**Defect formation energy, maximum shift of a host atom and outward shift of the neighbours in a set of point defects in crystals that contain cadmium**

The table lists the defect formation energy, maximum shift of a host atom and outward shift of the neighbours of 11 point defects in crystals that contain cadmium. All values were calculated with PET-MAD-S 1.6 in UPET.

```
crystal     crystal structure                                                                 defect  defect formation energy (eV)  max. shift of a host atom (Å)  mean outward shift of neighbours (Å)
Cd5Te3Se2                  Cm                      Cd-on-Te antisite (site 3 of 3), cell of 30 atoms                          3.09                          0.712                                 -0.08
CdPb4Te4S                 R3m                      Te-on-Pb antisite (site 2 of 4), cell of 30 atoms                          2.10                          0.625                                  0.01
Cd4SeS3                  P3m1                                           Se vacancy, cell of 31 atoms                          2.98                          0.583                                 -0.27
Na2CdSn              P6_3/mmc                                    Cd-on-Na antisite, cell of 32 atoms                          0.75                          0.272                                 -0.06
CdHg3Se4                P-42m  Cd vacancy, −0.5% biaxial strain in the (001) plane, cell of 31 atoms                          2.76                          0.270                                 -0.27
Cd2SeS                   R-3m                                           Se vacancy, cell of 27 atoms                          1.84                          0.198                                  0.19
CaLaCd2               Heusler                                    La-on-Cd antisite, cell of 32 atoms                          1.56                          0.179                                  0.10
Zn2Cd2SeS3               P3m1                      Cd-on-Zn antisite (next to 4 S), cell of 32 atoms                          0.23                          0.170                                  0.14
CdPd5As                P4/mmm                            Pd vacancy (12-fold site), cell of 27 atoms                          1.20                          0.079                                 -0.02
CdSnSb2                  P3m1                                    Sb-on-Sn antisite, cell of 36 atoms                          0.71                          0.052                                  0.03
CdHgSeS                   R3m                                    Hg-on-Cd antisite, cell of 28 atoms                          1.07                          0.024                                  0.02
```

In most cases, the crystal with the higher defect formation energy also has the larger maximum shift of a host atom. Compare the La-on-Cd antisite in CaLaCd2 with the Cd-on-Na antisite in Na2CdSn. The defect formation energy is higher for the La-on-Cd antisite in CaLaCd2 (1.56 eV against 0.75 eV). The maximum shift of a host atom is smaller for the La-on-Cd antisite in CaLaCd2 (0.179 Å against 0.272 Å). This runs against the tendency. All defects here carry no charge. The energies refer to exchanging atoms with the pure elements.